Let's start with the table. It has 9 films that contain silicon, and the minimum direct gap, ionisation energy and electron affinity for each come from calculations with LDA in GPAW. The structures weren't relaxed again. They had been relaxed with PBE before.

```
crystal         crystal structure              film  minimum direct gap (eV)  ionisation energy (eV)  electron affinity (eV)
SiGe4Sn(11-20)               P3m1   4.1 Å, H-capped                     2.02                     5.0                     3.3
SiC(110)              zinc blende  15.5 Å, H-capped                     1.70                     5.1                     3.4
SiSn(100)                    Pmma  10.5 Å, H-capped                     1.04                     4.5                     3.7
SiGe(010)                    Amm2  13.9 Å, H-capped                     0.78                     4.5                     3.8
Si3N4(0001)                P6_3/m             5.9 Å                     2.24                     6.4                     4.2
CuSi2P3(11-20)               P3m1             3.8 Å                     0.93                     5.3                     4.5
SiO2(001)                P4_32_12             8.8 Å                     3.53                     8.4                     4.9
SiGeO4(100)                  Cmmm            12.3 Å                     2.49                     8.3                     5.8
Si2SnO6(001)                 C2/c            10.2 Å                     1.20                     7.4                     6.2
```

So electron affinity and ionisation energy tend to rise together, and a larger electron affinity generally means a higher ionisation energy. If you compare SiGe(010) with SiC(110), it goes against the trend. SiGe(010) has the larger electron affinity (3.8 eV against 3.4 eV), and still its ionisation energy (4.5 eV) is lower than that of SiC(110) (5.1 eV). For electron affinity, the two ends are Si2SnO6(001) at 6.2 eV and SiGe4Sn(11-20) at 3.3 eV.